The following table holds calculated mean nearest-neighbour distance, density and formation energy for 13 crystals of space group Cmcm. We run all calculations with SevenNet-0 in SevenNet.

| crystal | mean nearest-neighbour distance (Å) | density (g/cm³) | formation energy (eV/atom) |
|---|---|---|---|
| CaSO4 | 1.638 | 2.853 | −2.2433 |
| BaZnO2 | 2.212 | 6.016 | −2.0424 |
| TaSbO5 | 1.916 | 4.775 | −1.9557 |
| ScCN2F | 1.561 | 3.169 | −1.5605 |
| CuSO4 | 1.564 | 3.791 | −1.0656 |
| BaFe2S3 | 2.345 | 4.745 | −1.0281 |
| YSi | 2.733 | 4.461 | −0.8638 |
| Nb3N5 | 2.008 | 5.446 | −0.8225 |
| BaSi | 2.946 | 4.325 | −0.4608 |
| Pt2W | 2.717 | 20.395 | −0.3929 |
| TaSbS5 | 2.355 | 3.183 | −0.1835 |
| Na2ZnGe | 2.809 | 3.197 | −0.1653 |
| TaSbSe5 | 2.534 | 3.321 | −0.0926 |

Most crystals that have a larger mean nearest-neighbour distance also show a higher formation energy. The tendency does not hold for BaSi and TaSbSe5. With 2.946 Å against 2.534 Å, BaSi has the larger mean nearest-neighbour distance, yet its formation energy (−0.4608 eV/atom) is lower than that of TaSbSe5 (−0.0926 eV/atom).

A further case is BaZnO2, which has a larger mean nearest-neighbour distance than CuSO4 (2.212 Å and 1.564 Å) but a formation energy that is lower than the one for CuSO4 (−2.0424 eV/atom versus −1.0656 eV/atom). At the top of the range for mean nearest-neighbour distance stands BaSi with 2.946 Å. At the bottom stands ScCN2F with 1.561 Å. The series TaSbO5 1.916 Å, TaSbS5 2.355 Å, TaSbSe5 2.534 Å replaces one element by the next one down its group, and the mean nearest-neighbour distance grows each time.